**Formation energy and minimum direct gap of crystals of space group Cm that contain nitrogen**

For 13 crystals of space group Cm that contain nitrogen, formation energy and minimum direct gap were computed at the PBE+D3(BJ) level with VASP, as listed below.

| crystal | formation energy (eV/atom) | minimum direct gap (eV) |
|---|---|---|
| AsPI4N2 | −0.08 | 1.4 |
| BiPN2Cl4 | −0.20 | 1.0 |
| AsPBr4N2 | −0.23 | 2.2 |
| GaB5P2N4 | −0.32 | 1.4 |
| GaB3PN3 | −0.36 | 1.3 |
| SbPN2Cl4 | −0.37 | 2.5 |
| AsPN2Cl4 | −0.38 | 3.0 |
| AlB7P2N6 | −0.50 | 0.9 |
| Ta2PdBr3N3 | −0.52 | 0.9 |
| Al2BAsN4 | −0.57 | 1.8 |
| ScB2N3 | −1.05 | 0.5 |
| ScB7N8 | −1.12 | 1.1 |
| ScAl2BN4 | −1.26 | 2.1 |

The formation energy is highest for AsPI4N2 at −0.08 eV/atom and lowest for ScAl2BN4 at −1.26 eV/atom. No clear relation between formation energy and minimum direct gap appears in this table. For the remaining entries the mean formation energy is −0.35 eV/atom, against −1.14 eV/atom for the 3 that contain scandium.